Comparison of films that contain titanium by density of states near the Fermi level, mean nearest-neighbour distance and work function

For 11 films that contain titanium, the table gives the density of states near the Fermi level, mean nearest-neighbour distance and work function. These are calculated values, obtained with PBE in the unnamed code.

| crystal | crystal structure | film | DOS within 0.2 eV of the Fermi level (states/eV per atom) | mean nearest-neighbour distance (Å) | work function (eV) |
|---|---|---|---|---|---|
| TiS(10-10) | – | 8 Å, S at the surface | 1.207 | 2.3981 | 3.895 |
| TiSe(001) | – | 9 Å, Se at the surface | 1.162 | 2.5383 | 3.938 |
| TiW2(100) | C2/m | 15.7 Å | 1.098 | 2.6807 | 3.678 |
| TiCu(101) | P4/nmm | 11.1 Å | 0.900 | 2.5826 | 4.315 |
| TiV4Si3(101) | I4/mcm | 8.5 Å | 0.847 | 2.4594 | 4.214 |
| Ti3MnB2C2(100) | – | 9 Å, Mn at the surface | 0.700 | 1.9718 | 4.333 |
| TiSi(010) | – | 7 Å, Si at the surface | 0.687 | 2.4560 | 3.942 |
| Ti3Ni2IrGe6(110) | – | 10 Å, Ir at the surface | 0.640 | 2.4749 | 4.504 |
| TiNbO4(010) | Cmmm | 13.6 Å | 0.583 | 1.9580 | 4.401 |
| ZrTiSi2(010) | – | 14 Å, Zr at the surface | 0.566 | 2.5229 | 2.620 |
| Ti4O5(100) | I4/m | 13.3 Å | 0.449 | 2.0114 | 2.610 |

At 4.504 eV, Ti3Ni2IrGe6(110) tops the table in work function, while Ti4O5(100) sits at the bottom with 2.610 eV. In this table the work function and the mean nearest-neighbour distance show no clear relation to each other. TiCu(101) and Ti3MnB2C2(100) are almost equal in work function, at 4.315 eV and 4.333 eV. In mean nearest-neighbour distance they are clearly apart, at 2.5826 Å and 1.9718 Å.